Using GPAW 26.7.0 with PBEsol, I obtained the distance to the site's neighbours and change in volume per atom of 9 point defects in crystals that contain hafnium, listed in the table below.

\begin{tabular}{lrrrr}
\hline
crystal & crystal structure & defect & mean distance to neighbours (Å) & change in volume (\%) \\
\hline
HfSi2 & Cmcm & 5\% Ge & 2.7078 & 0.51 \\
ZrHfSi2O8 & I-4m2 & In-doped, cell of 36 atoms & 1.9447 & 3.89 \\
HfC & I4/mmm & 6.25\% Sc, +0.5\% biaxial strain in the (001) plane & 2.3267 & -0.02 \\
HfWO5 & Pmm2 & 10\% N & 2.0269 & 2.10 \\
HfTeF2 & P4/mmm & Zr-doped, cell of 32 atoms & 2.0809 & 0.19 \\
Hf2CN & R-3m & 12.5\% Sn & 2.3140 & 1.18 \\
SrHfSb2Te2 & Pmm2 & S-doped, −0.75\% biaxial strain in the (100) plane, cell of 24 atoms & 3.4030 & -0.95 \\
Zr3HfS8 & Pm & Ta-doped, cell of 24 atoms & 2.5255 & -1.81 \\
HfAlPd & half-Heusler & 25\% Ag & 2.6933 & 0.98 \\
\hline
\end{tabular}

In general, the distance to the site's neighbours is smaller where the change in volume per atom is larger, though not in every case. The tendency does not hold for HfSi2 with 5% Ge and HfC with 6.25% Sc. The change in volume per atom of HfSi2 with 5% Ge is larger (0.51 %, against -0.02 % for HfC with 6.25% Sc). Its distance to the site's neighbours is larger (2.7078 Å, against 2.3267 Å). Of the crystals in the table, In-doped ZrHfSi2O8 has the largest change in volume per atom (3.89 %) and Ta-doped Zr3HfS8 the smallest (-1.81 %).